For 11 crystals that contain bromine, I calculated the refractive index, mean nearest-neighbour distance and formation energy with PBE as implemented in the unnamed plane-wave code. The results are collected in the following table. Note on the mean atomic mass: it follows from the formula and does not depend on the calculations.

```
crystal             mean atomic mass (u)  long-wavelength refractive index  mean nearest-neighbour distance (Å)  formation energy (eV/atom)
Ag4Br3Cl (Pm-3m)                      88                              2.38                                 2.89                      −0.397
Ag4BrCl3 (Pm-3m)                      77                              2.28                                 2.84                      −0.431
In4BrCl3 (Cm)                         81                              2.44                                 2.91                      −0.834
Rb2SnBr6 (Fm-3m)                      85                              1.81                                 2.93                      −1.307
Rb2SnBr5Cl (I4mm)                     81                              1.78                                 2.88                      −1.343
Rb2SnBr3Cl3 (Fmm2)                    71                              1.73                                 2.83                      −1.416
Rb2SnBrCl5 (I4mm)                     61                              1.68                                 2.77                      −1.492
LiBr (rock salt)                      43                              1.85                                 2.76                      −1.613
Pb2BrClF2 (P4mm)                      95                              2.18                                 2.76                      −1.759
CsRb3K2Br6 (Cmmm)                     79                              1.68                                 3.55                      −1.777
Cs2Rb3KBr6 (Cmmm)                     87                              1.69                                 3.63                      −1.790
```

The mean refractive index is 1.73 among the 6 crystals that contain rubidium and 2.23 among the others. As a rule, though with some exceptions, I find a higher formation energy for crystals whose refractive index is higher. The tendency does not hold for Pb2BrClF2 and Rb2SnBr5Cl. The refractive index of Pb2BrClF2 is higher (2.18, against 1.78 for Rb2SnBr5Cl). Its formation energy is lower (−1.759 eV/atom, against −1.343 eV/atom).